# Computed mean nearest-neighbour distance, band gap and layer spacing for sheets that contain sulfur

The mean nearest-neighbour distance, band gap and layer spacing given here for 11 sheets that contain sulfur are results of r2SCAN+D3(BJ) calculations run in the unnamed code.

| crystal | form | mean nearest-neighbour distance (Å) | band gap (eV) | layer spacing (Å) |
|---|---|---|---|---|
| V2Pd3S8 | 2 layers | 2.1749 | 1.509 | 6.55 |
| TiS3 | 2 layers | 2.2422 | 0.508 | 8.72 |
| TiS5 | 2 layers | 2.2504 | 0.000 | 6.40 |
| VS2 | 2 layers | 2.3358 | 0.000 | 5.80 |
| ZrS3 | 2 layers | 2.3363 | 1.478 | 8.93 |
| Mo2SeS3 | 4 layers | 2.4190 | 0.148 | 6.30 |
| NbMoS4 | 2 layers | 2.4194 | 0.000 | 6.03 |
| W2TeS3 | 2 layers | 2.4538 | 0.672 | 6.60 |
| MoTeS | 2 layers | 2.5193 | 0.000 | 6.62 |
| Sn3Se5S | 4 layers | 2.6637 | 0.976 | 6.21 |
| As2Te2S | turned 180°, Te over S | 2.7517 | 0.982 | 9.73 |

The values of mean nearest-neighbour distance span from 2.7517 Å for As2Te2S down to 2.1749 Å for V2Pd3S8. Within this table, the mean nearest-neighbour distance cannot be read from the layer spacing.